Here are 10 crystals that contain nitrogen, each with its longitudinal speed of sound and volume per atom as calculated with r2SCAN in the unnamed code.

| crystal | longitudinal speed of sound (km/s) | volume per atom (Å³) |
|---|---|---|
| AsNO (I2_12_12_1) | 4.687 | 14.793 |
| In4P3N (P-43m) | 4.976 | 22.870 |
| InN (zinc blende) | 5.570 | 15.620 |
| WN (NiAs type) | 5.822 | 10.185 |
| GaIn3N4 (P3m1) | 5.889 | 14.535 |
| ScInN2 (Cm) | 6.286 | 14.911 |
| Ta2WCN2 (P3m1) | 6.863 | 10.692 |
| Sc3InN4 (R-3m) | 8.496 | 11.690 |
| TiNbN2 (P-6m2) | 8.919 | 10.291 |
| CrN (I4/mmm) | 9.278 | 8.950 |

CrN has the highest longitudinal speed of sound in the table, at 9.278 km/s. AsNO has the lowest longitudinal speed of sound, at 4.687 km/s. Where the longitudinal speed of sound is higher, the volume per atom is usually smaller. Compare Sc3InN4 and WN. The longitudinal speed of sound is 8.496 km/s for Sc3InN4 and 5.822 km/s for WN, so Sc3InN4 has the higher longitudinal speed of sound. Still, its volume per atom of 11.690 Å³ is larger than the 10.185 Å³ of WN.